**Calculated ionisation energy, minimum direct gap and electron affinity of films that contain bromine**

Here are the ionisation energy, minimum direct gap and electron affinity I calculated for 12 films that contain bromine, using PBE as implemented in Quantum ESPRESSO 7.5.

| crystal | crystal structure | film | ionisation energy (eV) | minimum direct gap (eV) | electron affinity (eV) |
|---|---|---|---|---|---|
| Sr4BrN2F(11-20) | – | 8 Å, Br at the surface | 2.78 | 0.769 | 2.014 |
| PbSbBrO2(100) | I4mm | 7.9 Å | 5.49 | 1.953 | 3.554 |
| SrBiBrO2(100) | Cmcm | 5.9 Å | 6.19 | 2.361 | 3.828 |
| CsCdBr3(10-10) | P6_3/mmc | 6.8 Å | 5.81 | 3.193 | 2.616 |
| CuBr(110) | zinc blende | 8.1 Å | 5.11 | 1.612 | 3.496 |
| SrBr2(100) | Pnma | 5.8 Å | 6.91 | 4.556 | 2.357 |
| CuTe2Br(010) | P2_1/c | 7.2 Å | 5.40 | 0.204 | 5.194 |
| K5BrCl4(11-20) | R-3m | 6.8 Å | 5.46 | 3.817 | 1.642 |
| Ag2IBr(100) | P4/nmm | 4.3 Å | 5.67 | 1.967 | 3.700 |
| K2SiBrF5(110) | – | 12 Å, Br at the surface | 4.08 | 1.615 | 2.461 |
| SrCaBr4(11-20) | R-3m | 7.8 Å | 5.65 | 3.451 | 2.203 |
| Cs2PtBr6(110) | – | 8 Å, Br at the surface | 6.36 | 1.669 | 4.696 |

The minimum direct gap ranges from 0.204 eV for CuTe2Br(010) up to 4.556 eV for SrBr2(100). The ionisation energy follows the minimum direct gap fairly well, in the sense that crystals whose minimum direct gap is larger mostly have a higher ionisation energy too. K5BrCl4(11-20) and Cs2PtBr6(110) go against the trend. With a minimum direct gap of 3.817 eV, K5BrCl4(11-20) lies above Cs2PtBr6(110) at 1.669 eV, while its ionisation energy is lower, at 5.46 eV against 6.36 eV.